The following table holds calculated values. It gives the minimum direct gaps for 8 crystals of three elements. The calculations used MS1 in VASP 6.6.1. All structures had already been relaxed with r2SCAN. This is a different method from the one used for the values. Mean atomic mass comes directly from the formula. The calculations do not produce it.

| crystal | structure | minimum direct gap (eV) | mean atomic mass (u) |
|---|---|---|---|
| V2ZnO6 | C2/m | 2.503 | 29.25 |
| MgMoN2 | P6_3/mmc | 1.846 | 37.07 |
| Cu2SiSe3 | Cc | 0.680 | 65.35 |
| RuPSe | P2_1/c | 1.050 | 70.34 |
| Al7Sb6As | R3m | 0.969 | 71.03 |
| HgGeS | P3m1 | 1.715 | 101.76 |
| GaTlSe2 | I4/mcm | 0.673 | 108.01 |
| Pb3Se2S | C2/m | 0.573 | 135.27 |

The table shows a tendency. The mean atomic mass mostly falls as the minimum direct gap grows. Compare HgGeS with Cu2SiSe3. The minimum direct gap is larger for HgGeS (1.715 eV against 0.680 eV). The mean atomic mass is higher for HgGeS (101.76 u against 65.35 u). This runs against the tendency. Compare Cu2SiSe3 with GaTlSe2. Their minimum direct gap is close, at 0.680 eV and 0.673 eV. Their mean atomic mass is clearly different, at 65.35 u and 108.01 u.